Here are 9 point defects in crystals that contain indium, each with its density of states near the Fermi level and defect formation energy as calculated using LDA in GPAW.

```
crystal     crystal structure                                                       defect  DOS within 0.4 eV of the Fermi level (states/eV per atom)  defect formation energy (eV)
Hf2InC               P6_3/mmc                             C interstitial, cell of 33 atoms                                                      0.359                           2.6
Ga2InSbAs2               P3m1  Ga-on-As antisite (next to 3 Ga and 1 In), cell of 24 atoms                                                      0.225                           1.4
AlInSbAs                 P3m1                          Sb-on-Al antisite, cell of 36 atoms                                                      0.098                           1.4
GaInTe2                  R-3m                                 Ga vacancy, cell of 27 atoms                                                      0.354                           0.2
AlInSbP                   R3m                          In-on-Al antisite, cell of 28 atoms                                                      0.100                           0.2
AlIn2AsP2               P-3m1                           P-on-As antisite, cell of 24 atoms                                                      0.411                           0.1
GaInSb2                  P3m1                          In-on-Ga antisite, cell of 36 atoms                                                      0.055                           0.0
InBP2                     R3m                                 In vacancy, cell of 27 atoms                                                      0.172                          -0.1
In2SbAs3                P-6m2                          In-on-Sb antisite, cell of 24 atoms                                                      0.400                          -0.3
```

There is no obvious pattern linking the defect formation energy to the density of states near the Fermi level in this set. For density of states near the Fermi level, the P-on-As antisite in AlIn2AsP2 sits at the upper end of the table with 0.411 states/eV per atom and the In-on-Ga antisite in GaInSb2 at the lower end with 0.055 states/eV per atom.

These energies are for neutral defects, with atoms exchanged against the pure elements.